Transverse speed of sound and density of states near the Fermi level for a set of crystals of two elements

The table below gives the transverse speed of sound and density of states near the Fermi level of 10 crystals of two elements, calculated with vdW-DF-C09 in SIESTA 5.4.2.

| crystal | transverse speed of sound (km/s) | DOS within 0.2 eV of the Fermi level (states/eV per atom) |
|---|---|---|
| VRu3 (Cu3Au type) | 3.68 | 1.160 |
| LaCu (CsCl type) | 1.33 | 1.025 |
| LaZn (CsCl type) | 2.08 | 0.952 |
| LaAu (CsCl type) | 1.25 | 0.896 |
| RhW (WC type) | 2.67 | 0.848 |
| RuW (WC type) | 2.85 | 0.797 |
| PdPb2 (I4/mmm) | 1.03 | 0.594 |
| WMo (CsCl type) | 3.13 | 0.514 |
| SnSb (rock salt) | 1.99 | 0.440 |
| MgAg (CsCl type) | 2.45 | 0.277 |

Of the crystals in the table, VRu3 has the highest transverse speed of sound, at 3.68 km/s, and PdPb2 has the lowest transverse speed of sound, at 1.03 km/s. I see no clear relation between the density of states near the Fermi level and the transverse speed of sound in this table. The 3 crystals that contain lanthanum have a mean transverse speed of sound of 1.55 km/s, the others one of 2.54 km/s.